### Maximum zone-centre phonon frequency without LO shift, elastic constant C12, effective hole mass and minimum direct gap in a set of crystals that contain indium

The maximum zone-centre phonon frequency without LO shift, elastic constant C12, effective hole mass and minimum direct gap shown here for 11 crystals that contain indium were obtained by calculation, with r2SCAN as the method and the unnamed code as the program.

```
crystal	max. phonon at Γ, no LO shift (cm⁻¹)	C12 (GPa)	hole mass (mₑ)	minimum direct gap (eV)
ScInO3 (R32)	627	157.68	1.413	3.773
In2ICl (P4/mmm)	76	20.27	0.235	1.038
InBSbP (R3m)	678	38.76	0.159	0.804
AlGa2In3N6 (P3m1)	767	110.50	0.369	0.544
MgIn2O4 (spinel)	596	114.77	1.427	2.599
MgAlInO4 (R3m)	724	137.08	2.549	3.521
In2MoO6 (P4_2/mnm)	811	171.55	1.945	1.339
AlGaInP3 (P3m1)	441	48.77	0.272	1.533
AlGa2In3As6 (P3m1)	360	42.80	0.107	0.352
KInSe2 (R-3m)	191	32.81	0.581	1.854
LaScIn2O6 (P-6m2)	606	179.18	0.884	2.021
```

The highest elastic constant C12 in the table belongs to LaScIn2O6, at 179.18 GPa, and the lowest to In2ICl, at 20.27 GPa. On the whole, crystals with a higher elastic constant C12 also have a larger effective hole mass, though the pattern is not without exceptions. One exception is LaScIn2O6 compared with MgAlInO4. Although the elastic constant C12 of LaScIn2O6 is higher, at 179.18 GPa against 137.08 GPa, its effective hole mass of 0.884 mₑ is smaller than the 2.549 mₑ of MgAlInO4. The mean elastic constant C12 is 152.05 GPa for the 5 crystals that contain oxygen and 48.98 GPa for all the others.

Calculations of this kind do not show whether all of these crystals can be made, and some of them exist only on paper.